**Table of net spin moment per atom and density of states near the Fermi level for crystals of three elements**

The net spin moment per atom and density of states near the Fermi level below were calculated for 8 crystals of three elements with LDA, using GPAW 26.7.0. All crystal structures had been relaxed with another method, PBE+D3(BJ), before these runs.

| crystal | structure | net moment per atom (μB) | DOS within 0.2 eV of the Fermi level (states/eV per atom) |
|---|---|---|---|
| ScVCl6 | P-31m | 0.25 | 0.771 |
| VSnSe4 | P3m1 | 0.18 | 0.440 |
| Hf2VSe6 | C2/m | 0.12 | 0.554 |
| ReMoSe4 | P-6m2 | 0.00 | 0.554 |
| ReMoTe4 | P-6m2 | 0.00 | 0.640 |
| TiTeS | P-6m2 | 0.00 | 0.827 |
| TiPtTe4 | P2/m | 0.00 | 0.628 |
| VSnTe4 | P2/m | 0.00 | 0.635 |

TiTeS tops the table in density of states near the Fermi level with 0.827 states/eV per atom, while VSnSe4 is at the bottom with 0.440 states/eV per atom. Across these crystals, density of states near the Fermi level and net spin moment per atom do not follow each other in any clear way. Of the crystals, 3 contain selenium. Their mean density of states near the Fermi level is 0.516 states/eV per atom, against 0.700 states/eV per atom for the others.